Results for crystals of four elements: density, minimum direct gap and volume per atom

Listed below are 15 crystals of four elements with their density, minimum direct gap and volume per atom, as obtained from LDA calculations in SIESTA.

```
crystal,density (g/cm³),minimum direct gap (eV),volume per atom (Å³)
MgCd3Se2S2 (Amm2),4.86,1.19,24.92
Sr2ZrHfO6 (I4/m),6.80,3.86,13.21
Sc2GaInS6 (R3),3.88,0.90,19.96
Mg2CdHg2Te5 (I-4m2),5.93,0.64,33.63
BaCa2Ti3O9 (Cmmm),4.87,2.02,11.47
AlIn5As2P4 (Cm),4.85,0.75,24.94
BaSc2B2O7 (R32),2.94,4.22,16.97
Li2TaNbO6 (R3),6.25,3.44,10.20
RbMg2AsSe (I-4m2),3.07,0.80,31.11
Al2GaIn3Sb6 (Cm),5.32,0.16,31.21
WMo3Te7Se (P3m1),8.49,0.69,23.54
CuBiSCl2 (Cmcm),6.16,0.66,20.23
Li2AgPSe4 (I-42m),4.41,1.48,22.06
RbAlC2O6 (R-3),3.33,4.83,11.59
Al2Cu2TeS3 (C2),4.29,1.35,19.61
```

At the upper end of the range of minimum direct gap lies RbAlC2O6 with 4.83 eV. At the lower end lies Al2GaIn3Sb6 with 0.16 eV. In general, a larger minimum direct gap goes with a smaller volume per atom in this table, although the relation does not hold for every pair. One deviation is found for MgCd3Se2S2 and CuBiSCl2. The minimum direct gap is 1.19 eV for MgCd3Se2S2 and 0.66 eV for CuBiSCl2, while the volume per atom is 24.92 Å³ and 20.23 Å³, so the volume per atom of MgCd3Se2S2 is larger despite its larger minimum direct gap.